Below are the formation energy, density of states near the Fermi level and density of 9 crystals of space group R3m, obtained from PBEsol calculations in the unnamed plane-wave code. The mean atomic mass is not a calculated result but follows directly from the chemical formula.

| crystal | formation energy (eV/atom) | mean atomic mass (u) | DOS within 0.2 eV of the Fermi level (states/eV per atom) | density (g/cm³) |
|---|---|---|---|---|
| In2Au2SnSb | −0.152 | 144.0 | 0.3 | 9.84 |
| Ga4SbAs4N | −0.118 | 71.4 | 0.0 | 5.54 |
| TiVSiC | −0.644 | 34.7 | 0.8 | 4.81 |
| AlGa4Sb4N | 0.038 | 80.7 | 0.1 | 5.41 |
| TiMoN | −0.906 | 52.6 | 0.5 | 7.32 |
| Al2In2SbAs5 | −0.113 | 78.0 | 0.3 | 4.81 |
| In2Au2PdSb | −0.150 | 142.0 | 0.4 | 10.66 |
| AlInSbP | −0.123 | 73.6 | 0.1 | 4.53 |
| GaIn2B2P5 | 0.041 | 47.6 | 0.1 | 4.29 |

Crystals with a higher density of states near the Fermi level tend to have a lower formation energy. One departure from this trend concerns AlGa4Sb4N and Ga4SbAs4N. Although the density of states near the Fermi level of AlGa4Sb4N is higher (0.1 states/eV per atom versus 0.0 states/eV per atom), its formation energy is higher (0.038 eV/atom versus −0.118 eV/atom). The formation energy ranges from −0.906 eV/atom for TiMoN to 0.041 eV/atom for GaIn2B2P5.